# Crystals of space group R3m: calculated formation energy and density

The table below lists the formation energy and density of 8 crystals of space group R3m, calculated with PET-MAD-S 1.6 in UPET 0.3.1.

| crystal | formation energy (eV/atom) | density (g/cm³) |
|---|---|---|
| Tl4TeC2S | 0.723 | 8.29 |
| In2SbN | 0.195 | 6.36 |
| Hf2Si3Ge3C2 | 0.191 | 6.38 |
| In2SbP | -0.245 | 5.27 |
| In2SbAs | -0.284 | 5.60 |
| AlGa6P7 | -0.553 | 3.88 |
| ZnSiN2 | -0.689 | 4.83 |
| MgPbSe2 | -0.925 | 5.03 |

There is a broad tendency for a higher density to go with a higher formation energy. For MgPbSe2 and AlGa6P7 the pattern is reversed: MgPbSe2 has the higher density (5.03 g/cm³ vs 3.88 g/cm³) but the lower formation energy (-0.925 eV/atom vs -0.553 eV/atom). In the series In2SbN 0.195 eV/atom, In2SbP -0.245 eV/atom, In2SbAs -0.284 eV/atom, where only one element changes down a group, the formation energy falls at every step.